Here we have 10 bismuth-doped crystals, and the table gives their maximum atomic spin moment and gap between filled and empty levels as we calculate them with LDA in VASP. The structures we start from come out of an earlier relaxation with r2SCAN, not with the method used here.

```
crystal    crystal structure                      defect  max. spin moment of an atom (μB)  gap between filled and empty levels (eV)
Sr3GeO5                P-43m  Bi-doped, cell of 36 atoms                              0.15                                      0.19
BeSiN2                Pna2_1  Bi-doped, cell of 64 atoms                              0.16                                      0.23
Mg2Cd3Se5              I-4m2  Bi-doped, cell of 50 atoms                              0.24                                      0.00
MgSe                wurtzite  Bi-doped, cell of 72 atoms                              0.42                                      0.00
YScSi2O7                  C2  Bi-doped, cell of 33 atoms                              0.28                                      0.32
La2MgGeO6                R-3  Bi-doped, cell of 70 atoms                              0.21                                      0.22
CaWO4                 I4_1/a  Bi-doped, cell of 48 atoms                              0.23                                      0.00
Zr3TiO8                P-43m  Bi-doped, cell of 48 atoms                              0.20                                      0.21
Mg2GeO4               spinel  Bi-doped, cell of 56 atoms                              0.15                                      0.03
Cd2SiGeO6                 R3  Bi-doped, cell of 40 atoms                              0.14                                      0.00
```

In this table, maximum atomic spin moment and gap between filled and empty levels don't track each other in any clear way.